For 8 crystals that contain antimony we calculated minimum direct gaps with LDA (VWN), using FLEUR MaX-R8.1, and collected the results in the table. All structures used here come from a prior relaxation with rVV10. Mean atomic masses are listed for reference. They follow from the formula alone.

```
crystal              minimum direct gap (eV)  mean atomic mass (u)
InGeSb3S7 (P3m1)                        0.48                 64.76
GeBiSb3S7 (P3m1)                        0.36                 72.61
Ge2Sb2Te5 (P-3m1)                       0.33                114.09
GeSb2Te4 (R-3m)                         0.23                118.08
YPbSbI2 (P-6m2)                         0.48                134.33
GeBi2Sb2Te7 (P3m1)                      0.24                135.61
GeBi2Sb2Te7 (P-3m1)                     0.25                135.61
SnBiSbTe4 (R3m)                         0.21                137.12
```

A mean minimum direct gap of 0.25 eV holds for the 5 crystals that contain tellurium, compared with 0.44 eV for the others. The minimum direct gap and the mean atomic mass tend to move in opposite directions: a larger minimum direct gap usually comes with a lower mean atomic mass. The tendency does not hold for YPbSbI2 and Ge2Sb2Te5. The minimum direct gap of YPbSbI2 is larger, at 0.48 eV against 0.33 eV, but its mean atomic mass is higher: 134.33 u against 114.09 u. The same happens for GeBi2Sb2Te7 (P-3m1) and GeSb2Te4. Although GeBi2Sb2Te7 (P-3m1) has the larger minimum direct gap of the two (0.25 eV for GeBi2Sb2Te7 (P-3m1), 0.23 eV for GeSb2Te4), its mean atomic mass is higher, with 135.61 u against 118.08 u for GeSb2Te4.